**Point defects in crystals that contain indium: change in volume per atom and distance to the site's neighbours**

This section reports calculated values of the change in volume per atom and distance to the site's neighbours for 11 point defects in crystals that contain indium. All calculations were carried out in CP2K 2026.2 at the rev-vdW-DF2 level.

| crystal | crystal structure | defect | change in volume (%) | mean distance to neighbours (Å) |
|---|---|---|---|---|
| In4SbP3 | P-43m | Si-doped, cell of 32 atoms | -1.696 | 2.57 |
| ScInTe3 | Cmc2_1 | As-doped, cell of 30 atoms | -1.594 | 2.66 |
| AlGaInAs3 | Imm2 | 6.67% Se | 1.288 | 2.68 |
| Ga2In3Sb5 | Cm | Zn-doped, cell of 30 atoms | -0.411 | 2.68 |
| InSe | R3m | 25% Pd | -8.137 | 2.74 |
| Al2In4Sb3P3 | Cm | 16.7% Ge | 0.046 | 2.76 |
| In4Sb3As | P-43m | 6.25% Sn | 0.845 | 2.86 |
| Ga2In3As3P2 | R3m | 16.7% Te | 3.843 | 2.89 |
| SrAl2InAs | P3m1 | Sb-doped, cell of 30 atoms | 1.607 | 2.89 |
| RbIn6Ag4 | P-6m2 | 8.33% Hg | 1.200 | 3.06 |
| Al3In | I4/mmm | Pb-doped, cell of 32 atoms | 3.731 | 3.20 |

As a rule, though not without exceptions, a larger distance to the site's neighbours is accompanied by a larger change in volume per atom. A counterexample is provided by Al2In4Sb3P3 with 16.7% Ge and AlGaInAs3 with 6.67% Se. The former has the larger distance to the site's neighbours, 2.76 Å as opposed to 2.68 Å, but the smaller change in volume per atom, 0.046 % as opposed to 1.288 %. Among the entries, Pb-doped Al3In has the largest distance to the site's neighbours, at 3.20 Å, and Si-doped In4SbP3 has the smallest distance to the site's neighbours, at 2.57 Å. Although the distance to the site's neighbours of InSe with 25% Pd (2.74 Å) is close to that of Al2In4Sb3P3 with 16.7% Ge (2.76 Å), the two differ clearly in change in volume per atom, with -8.137 % against 0.046 %.